**Crystals that contain silicon: minimum optical phonon frequency, maximum zone-centre phonon frequency without LO shift and estimated Vickers hardness**

Using SevenNet with SevenNet-l3i5, we computed the minimum optical phonon frequency, maximum zone-centre phonon frequency without LO shift and estimated Vickers hardness of 8 crystals that contain silicon. The table summarizes the results.

```
crystal     structure  min. optical phonon at Γ (cm⁻¹)  max. phonon at Γ, no LO shift (cm⁻¹)  estimated Vickers hardness (GPa)
SiSn3C4         P-43m                            130.3                                660.00                              11.9
Si5Ge3Sn4          Cm                             39.9                                388.66                               3.2
Si2Ge3Sn         P3m1                             53.3                                332.41                               4.3
Si7SnC8          P3m1                             70.4                                897.86                              17.5
SiGe3Sn2           Cm                             64.8                                339.91                               3.3
Si4Ge3SnC2         Cm                             70.5                                807.89                               4.9
SiGeSn2         P-4m2                             74.9                                315.42                               3.5
Si3Sn7            R3m                             23.7                                404.52                               2.5
```

Of all entries, Si7SnC8 has the highest estimated Vickers hardness, at 17.5 GPa, and Si3Sn7 the lowest, at 2.5 GPa. Broadly, a higher minimum optical phonon frequency goes with a higher estimated Vickers hardness in this set. Compare SiGeSn2 and Si7SnC8: SiGeSn2 has the higher minimum optical phonon frequency, 74.9 cm⁻¹ against 70.4 cm⁻¹, yet its estimated Vickers hardness of 3.5 GPa is lower than the 17.5 GPa found for Si7SnC8. Averaged over the 3 entries that contain carbon, the estimated Vickers hardness is 11.4 GPa. For the rest it is 3.4 GPa. The minimum optical phonon frequency of Si7SnC8 is 70.4 cm⁻¹ and that of Si4Ge3SnC2 is 70.5 cm⁻¹, nearly equal, but the estimated Vickers hardnesses differ clearly, 17.5 GPa versus 4.9 GPa.